Surface energy, minimum direct gap, ionisation energy and electron affinity of films with (11-20) faces

The following table gives the surface energy, minimum direct gap, ionisation energy and electron affinity of 10 films with (11-20) faces, as calculated with PBE in VASP.

```
crystal            crystal structure    film  surface energy (J/m²)  minimum direct gap (eV)  ionisation energy (eV)  electron affinity (eV)
MgSnN2(11-20)                   P3m1   5.2 Å                   1.33                     0.28                   5.103                   4.823
Al4InAs2P3(11-20)                R3m   8.0 Å                   0.70                     1.55                   5.503                   4.161
Ga5AsP4(11-20)                   R3m   7.9 Å                   0.68                     1.67                   5.279                   4.038
AlGaSbAs(11-20)                  R3m   6.4 Å                   0.53                     0.38                   4.920                   4.742
AlIn4As3P2(11-20)                R3m   6.4 Å                   0.52                     0.77                   5.139                   4.506
GaIn3As4(11-20)                  R3m  10.8 Å                   0.43                     0.63                   4.873                   4.241
Pb4TeSeS2(11-20)                 R3m   6.6 Å                   0.38                     0.90                   4.622                   3.894
Ge4SnC(11-20)                   P3m1   3.9 Å                   0.29                     0.55                   4.497                   4.218
InCuSe2(11-20)                   R3m   8.3 Å                   0.26                     0.27                   4.817                   4.549
CaCdAsCl(11-20)                P-6m2   7.0 Å                   0.20                     1.66                   4.495                   2.833
```

The surface energy and the ionisation energy tended to rise together: where the surface energy was higher, the ionisation energy was usually higher as well. An exception to this tendency was MgSnN2(11-20): its surface energy was higher than that of Ga5AsP4(11-20) (1.33 J/m² against 0.68 J/m²), yet its ionisation energy was lower (5.103 eV against 5.279 eV). Among these crystals, CaCdAsCl(11-20) had the lowest ionisation energy (4.495 eV) and Al4InAs2P3(11-20) the highest (5.503 eV). Among the crystals in the table, 3 contain phosphorus. Their mean ionisation energy was 5.307 eV, while that of the others was 4.761 eV.